**Notes on mean nearest-neighbour distance and surface energy in films that contain copper**

The table lists mean nearest-neighbour distance and surface energy for 9 films that contain copper, all calculated with SevenNet-l3i5 in SevenNet.

| crystal | crystal structure | film | mean nearest-neighbour distance (Å) | surface energy (J/m²) |
|---|---|---|---|---|
| CoCuRu2(110) | Pmmm | 8.4 Å | 2.538 | 1.951 |
| Cu2Pt(11-20) | CdI2 type | 4.0 Å | 2.486 | 1.980 |
| Al3NiCuPt(110) | P4mm | 4.2 Å | 2.482 | 1.116 |
| Al4CuRu(11-20) | R-3m | 4.1 Å | 2.460 | 1.298 |
| Co2NiCu(100) | I4/mmm | 6.9 Å | 2.409 | 2.187 |
| GaCuSeS(010) | Cc | 11.5 Å | 2.306 | 0.368 |
| CrCuF4(100) | Cmmm | 10.1 Å | 1.987 | 0.580 |
| Li2CuO2(010) | Immm | 3.7 Å | 1.908 | 0.544 |
| InCuO2(10-10) | R-3m | 5.8 Å | 1.886 | 1.070 |

There is a general tendency here for a higher surface energy to go with a larger mean nearest-neighbour distance. Against the trend, InCuO2(10-10) has a mean nearest-neighbour distance of 1.886 Å, smaller than the 2.306 Å of GaCuSeS(010), even though its surface energy of 1.070 J/m² is higher than the 0.368 J/m² of GaCuSeS(010). The highest surface energy in the table is that of Co2NiCu(100) (2.187 J/m²), the lowest that of GaCuSeS(010) (0.368 J/m²).